Results for crystals of space group R3m: elastic constant C33 and transverse speed of sound

For 16 crystals of space group R3m, we calculated elastic constant C33 and transverse speed of sound with SevenNet-l3i5 as implemented in SevenNet 0.13.0, and the results are collected below.

| crystal | C33 (GPa) | transverse speed of sound (km/s) |
|---|---|---|
| InAg3Au | 106.61 | 0.83 |
| InCdSbSe | 64.58 | 1.56 |
| InBSb2 | 100.21 | 1.58 |
| AlGaIn2Sb4 | 58.68 | 1.70 |
| CdSnSeS | 63.84 | 1.77 |
| MgCd3Se3S | 75.22 | 1.85 |
| Sn4TeS7 | 68.38 | 1.89 |
| ZrHf2SnS8 | 56.86 | 2.09 |
| CaZrCu2Sn2 | 88.86 | 2.16 |
| NbWC | 319.95 | 2.28 |
| CrMoSiC | 340.69 | 2.64 |
| TaNb2Co7Mo3 | 384.80 | 2.67 |
| ZrNbC | 218.76 | 2.76 |
| Sc2ZnO4 | 223.16 | 3.68 |
| Si11Ge3 | 151.57 | 3.84 |
| Hf2Nb2CrC5 | 402.67 | 3.96 |

As a rule, crystals with a higher elastic constant C33 here also have a higher transverse speed of sound, though not every pair follows it. The tendency does not hold for InAg3Au and ZrHf2SnS8. The elastic constant C33 is 106.61 GPa for InAg3Au and 56.86 GPa for ZrHf2SnS8, while the transverse speed of sound is 0.83 km/s and 2.09 km/s respectively, so the transverse speed of sound of InAg3Au is lower. A mean elastic constant C33 of 331.55 GPa holds for the 4 crystals that contain niobium, while the rest average 116.55 GPa. Of all entries, Hf2Nb2CrC5 has the highest elastic constant C33, at 402.67 GPa, and ZrHf2SnS8 the lowest, at 56.86 GPa.